I've put the Debye temperature, Poisson's ratio, Young's modulus and formation energy of 10 crystals of four elements into the table below. The figures come from MACE-MPA-0 calculations run in MACE 0.3.16.

```
crystal      structure  elastic Debye temperature (K)  Poisson's ratio  Young's modulus (GPa)  formation energy (eV/atom)
FeNiW4B4          C2/m                            557            0.278                    490                      −0.440
MnCoRuSi         F-43m                            510            0.289                    267                      −0.422
Co2Pt5IrSi8         Cm                            376            0.317                    217                      −0.662
LuScTa2O8           P2                            409            0.322                    169                      −3.418
CaRu2PbO6         Imm2                            359            0.370                    123                      −1.498
Ba2TaBiO6         C2/m                            302            0.359                    110                      −2.695
AlGa2As2N         P3m1                            328            0.323                     88                      −0.312
Cu2AgPd3Sn2         Pm                            223            0.374                     79                      −0.261
GaInAsN             Pc                            264            0.337                     71                      −0.026
GaCd2AgO4         Ama2                            223            0.414                     48                      −1.192
```

The table suggests that the Poisson's ratio tends to be lower in crystals whose Debye temperature is higher, at least as a rule. There are exceptions, such as CaRu2PbO6 compared with GaInAsN. The Debye temperature is higher for CaRu2PbO6, at 359 K rather than 264 K, and yet the Poisson's ratio is higher, at 0.370 rather than 0.337. The Poisson's ratio is highest for GaCd2AgO4, at 0.414, and lowest for FeNiW4B4, at 0.278. The mean Poisson's ratio is 0.366 for the 4 crystals that contain oxygen and 0.320 for all the others.